The table below gives the mean nearest-neighbour distance, band gap, elastic constant C11 and shear modulus for 16 crystals that contain selenium, all of them calculated with r2SCAN+rVV10 in VASP.

| crystal | structure | mean nearest-neighbour distance (Å) | band gap (eV) | C11 (GPa) | shear modulus (GPa) |
|---|---|---|---|---|---|
| Mg2SeS | P-4m2 | 2.48 | 3.44 | 89.5 | 19.1 |
| WSe2 | P6_3/mmc | 2.53 | 1.12 | 201.8 | 37.6 |
| Cd4Se3S | P3m1 | 2.61 | 1.09 | 75.3 | 14.3 |
| W3MoSe8 | P-6m2 | 2.53 | 1.04 | 197.0 | 36.6 |
| HfSeS | P3m1 | 2.58 | 1.03 | 140.7 | 26.0 |
| MoSe2 | P6_3/mmc | 2.53 | 0.98 | 184.5 | 34.5 |
| Hf2Se3S | P-3m1 | 2.61 | 0.86 | 133.5 | 25.1 |
| AlTlSe2 | I4/mcm | 2.60 | 0.82 | 54.2 | 18.3 |
| Hf2Se3S | P3m1 | 2.62 | 0.78 | 134.7 | 25.4 |
| GaTlSe2 | I4/mcm | 2.63 | 0.75 | 51.3 | 16.1 |
| ZrSe2 | CdI2 type | 2.69 | 0.60 | 117.8 | 23.5 |
| As2Te2Se | R-3m | 2.81 | 0.58 | 106.1 | 23.3 |
| PbSe | P6_3mc | 2.80 | 0.20 | 53.1 | 11.8 |
| SnSe | P6_3mc | 2.73 | 0.19 | 78.5 | 16.9 |
| CdSe | rock salt | 2.83 | 0.00 | 129.4 | 34.2 |
| ScSe | NiAs type | 2.74 | 0.00 | 137.5 | 53.8 |

I find the highest elastic constant C11 for WSe2 (201.8 GPa) and the lowest elastic constant C11 for GaTlSe2 (51.3 GPa). The shear modulus and the elastic constant C11 broadly go together in this table. A higher shear modulus usually comes with a higher elastic constant C11. I find a departure from this tendency in CdSe and Hf2Se3S (P3m1). The shear modulus is 34.2 GPa for CdSe and 25.4 GPa for Hf2Se3S (P3m1), so it is higher for CdSe, yet the elastic constant C11 of CdSe, 129.4 GPa, is lower than the 134.7 GPa of Hf2Se3S (P3m1).